The elastic constant C44, elastic constant C13 and mean nearest-neighbour distance of crystals of four elements

This section collects the elastic constant C44, elastic constant C13 and mean nearest-neighbour distance of 11 crystals of four elements. Every value was obtained from r2SCAN calculations carried out in the unnamed code.

| crystal | structure | C44 (GPa) | C13 (GPa) | mean nearest-neighbour distance (Å) |
|---|---|---|---|---|
| Nb4Ru2CN | P-3m1 | 56.2 | 170.45 | 2.32 |
| NbAlWC | P-6m2 | 157.6 | 155.67 | 2.31 |
| La2MnNiO6 | R-3 | 84.3 | 121.22 | 2.02 |
| ZnCdSn2O4 | P4/mmm | 35.7 | 97.91 | 2.38 |
| CaLa2MnO6 | R-3 | 47.3 | 86.15 | 2.04 |
| Lu2Si3N4O3 | P-42_1m | 84.3 | 85.98 | 1.78 |
| Ba2AgSbO6 | I4/m | 26.2 | 83.06 | 2.16 |
| SrNiWAs2 | I-4m2 | 16.7 | 61.81 | 2.62 |
| Gd4BiSbO4 | P4/mmm | 23.8 | 36.58 | 2.51 |
| AlGa2Sb2As | P3m1 | 33.0 | 27.83 | 2.56 |
| AlGa3In2Sb6 | P3m1 | 23.0 | 22.42 | 2.69 |

On the whole, the elastic constant C44 follows the elastic constant C13, with crystals of higher elastic constant C13 mostly showing a higher elastic constant C44. The trend does not hold for every pair. For ZnCdSn2O4 the elastic constant C13 is 97.91 GPa, higher than the 85.98 GPa of Lu2Si3N4O3, but the elastic constant C44 of ZnCdSn2O4 is 35.7 GPa, which is lower than the 84.3 GPa found for Lu2Si3N4O3. Likewise, SrNiWAs2 does not follow the tendency when set beside AlGa2Sb2As. Its elastic constant C13 of 61.81 GPa is higher than the 27.83 GPa of AlGa2Sb2As, while its elastic constant C44, at 16.7 GPa, is lower than the 33.0 GPa of AlGa2Sb2As.